Calculated mean nearest-neighbour distance and density of crystals of space group P6_3/mmc

Calculations with optB88-vdW in SIESTA 5.4.2 provided the mean nearest-neighbour distance and density of the 11 crystals of space group P6_3/mmc in the table. Values of the mean atomic mass were obtained from the formula, not from the calculations.

| crystal | mean nearest-neighbour distance (Å) | mean atomic mass (u) | density (g/cm³) |
|---|---|---|---|
| WO2 | 2.0568 | 71.95 | 10.377 |
| TiCd2 | 2.8665 | 90.90 | 7.571 |
| Si | 2.3847 | 28.09 | 2.221 |
| RbZnCl3 | 2.6929 | 51.44 | 3.345 |
| Pt | 2.7991 | 195.08 | 20.418 |
| Ba3AgN | 2.9006 | 106.77 | 5.357 |
| TaO2 | 2.0850 | 70.98 | 9.489 |
| RbNiCl3 | 2.6212 | 50.10 | 3.444 |
| MoS2 | 2.4307 | 53.36 | 4.829 |
| SnS2 | 2.7027 | 60.94 | 4.383 |
| NbO2 | 2.0886 | 41.63 | 5.572 |

In general, the density is higher where the mean atomic mass is higher. Although the mean atomic mass of Ba3AgN (106.77 u) is higher than that of TaO2 (70.98 u), the density of Ba3AgN (5.357 g/cm³) is lower than that of TaO2 (9.489 g/cm³). The heavier atoms of Ba3AgN do not make it denser than TaO2, because its volume per atom of 33.096 Å³ is sufficiently larger than the 12.422 Å³ of TaO2. A further exception is SnS2: its mean atomic mass of 60.94 u is higher than that of NbO2 (41.63 u), yet its density of 4.383 g/cm³ is lower than that of NbO2 (5.572 g/cm³). SnS2 is the less dense of the two although its atoms are heavier, because its volume per atom is larger (23.087 Å³ against 12.409 Å³ for NbO2).